**Maximum shift of a host atom, defect formation energy, density of states near the Fermi level and outward shift of the neighbours across point defects in crystals that contain titanium**

Below are the maximum shift of a host atom, defect formation energy, density of states near the Fermi level and outward shift of the neighbours of 12 point defects in crystals that contain titanium, each calculated with PBE using VASP 6.6.1.

```json
[
  {"crystal": "Ti4AlMo2Sn", "crystal structure": "R-3m", "defect": "Sn-on-Mo antisite, cell of 32 atoms", "max. shift of a host atom (Å)": 0.11, "defect formation energy (eV)": 0.104, "DOS within 0.4 eV of the Fermi level (states/eV per atom)": 0.7, "mean outward shift of neighbours (Å)": 0.06},
  {"crystal": "TiTaSi2", "crystal structure": "R-3m", "defect": "Ta-on-Ti antisite, cell of 28 atoms", "max. shift of a host atom (Å)": 0.03, "defect formation energy (eV)": 0.861, "DOS within 0.4 eV of the Fermi level (states/eV per atom)": 0.6, "mean outward shift of neighbours (Å)": 0.03},
  {"crystal": "TiFe", "crystal structure": "CsCl type", "defect": "Ti vacancy, cell of 31 atoms", "max. shift of a host atom (Å)": 0.10, "defect formation energy (eV)": 3.835, "DOS within 0.4 eV of the Fermi level (states/eV per atom)": 0.5, "mean outward shift of neighbours (Å)": 0.04},
  {"crystal": "TiBeB", "crystal structure": "P-6m2", "defect": "Be vacancy, cell of 23 atoms", "max. shift of a host atom (Å)": 0.05, "defect formation energy (eV)": 2.478, "DOS within 0.4 eV of the Fermi level (states/eV per atom)": 0.5, "mean outward shift of neighbours (Å)": 0.05},
  {"crystal": "Ti2TaAl8Ru", "crystal structure": "Amm2", "defect": "Ta-on-Ti antisite (site 2 of 2), cell of 36 atoms", "max. shift of a host atom (Å)": 0.02, "defect formation energy (eV)": 0.586, "DOS within 0.4 eV of the Fermi level (states/eV per atom)": 0.5, "mean outward shift of neighbours (Å)": 0.01},
  {"crystal": "TiIr2RuO8", "crystal structure": "Cmm2", "defect": "Ti-on-Ir antisite (site 2 of 2), cell of 24 atoms", "max. shift of a host atom (Å)": 0.06, "defect formation energy (eV)": -6.407, "DOS within 0.4 eV of the Fermi level (states/eV per atom)": 0.5, "mean outward shift of neighbours (Å)": -0.02},
  {"crystal": "TiN", "crystal structure": "I4/mmm", "defect": "Ti vacancy, +3.6% biaxial strain in the (001) plane, cell of 31 atoms", "max. shift of a host atom (Å)": 0.08, "defect formation energy (eV)": 3.509, "DOS within 0.4 eV of the Fermi level (states/eV per atom)": 0.5, "mean outward shift of neighbours (Å)": 0.06},
  {"crystal": "HfTi2N3", "crystal structure": "P-3m1", "defect": "Hf-on-Ti antisite, cell of 24 atoms", "max. shift of a host atom (Å)": 0.05, "defect formation energy (eV)": 0.035, "DOS within 0.4 eV of the Fermi level (states/eV per atom)": 0.4, "mean outward shift of neighbours (Å)": 0.03},
  {"crystal": "ZrHfTi2N4", "crystal structure": "I-4m2", "defect": "Ti vacancy (site 1 of 2), cell of 31 atoms", "max. shift of a host atom (Å)": 0.10, "defect formation energy (eV)": 2.402, "DOS within 0.4 eV of the Fermi level (states/eV per atom)": 0.4, "mean outward shift of neighbours (Å)": 0.10},
  {"crystal": "Hf3TiN4", "crystal structure": "Pm-3m", "defect": "Hf-on-Ti antisite, cell of 32 atoms", "max. shift of a host atom (Å)": 0.03, "defect formation energy (eV)": -0.137, "DOS within 0.4 eV of the Fermi level (states/eV per atom)": 0.3, "mean outward shift of neighbours (Å)": 0.00},
  {"crystal": "Ti3CN2", "crystal structure": "P-3m1", "defect": "Ti vacancy (next to 3 C and 3 N), cell of 23 atoms", "max. shift of a host atom (Å)": 0.10, "defect formation energy (eV)": 5.292, "DOS within 0.4 eV of the Fermi level (states/eV per atom)": 0.3, "mean outward shift of neighbours (Å)": 0.07},
  {"crystal": "TiTaPb2O6", "crystal structure": "P4/mmm", "defect": "Pb vacancy, cell of 29 atoms", "max. shift of a host atom (Å)": 0.25, "defect formation energy (eV)": -1.524, "DOS within 0.4 eV of the Fermi level (states/eV per atom)": 0.2, "mean outward shift of neighbours (Å)": 0.03}
]
```

On the whole, the outward shift of the neighbours follows the defect formation energy: a higher defect formation energy mostly comes with a larger outward shift of the neighbours. Compare the Ti vacancy in TiFe with the Ti vacancy in ZrHfTi2N4: the Ti vacancy in TiFe has the higher defect formation energy (3.835 eV versus 2.402 eV), but an outward shift of the neighbours (0.04 Å) that is smaller than that of the Ti vacancy in ZrHfTi2N4 (0.10 Å). The Ta-on-Ti antisite in TiTaSi2 compared with the Sn-on-Mo antisite in Ti4AlMo2Sn is a further case. Its defect formation energy is higher (0.861 eV vs. 0.104 eV), and its outward shift of the neighbours is nevertheless smaller (0.03 Å vs. 0.06 Å). I find the largest outward shift of the neighbours for the Ti vacancy in ZrHfTi2N4 (0.10 Å) and the smallest for the Ti-on-Ir antisite in TiIr2RuO8 (-0.02 Å).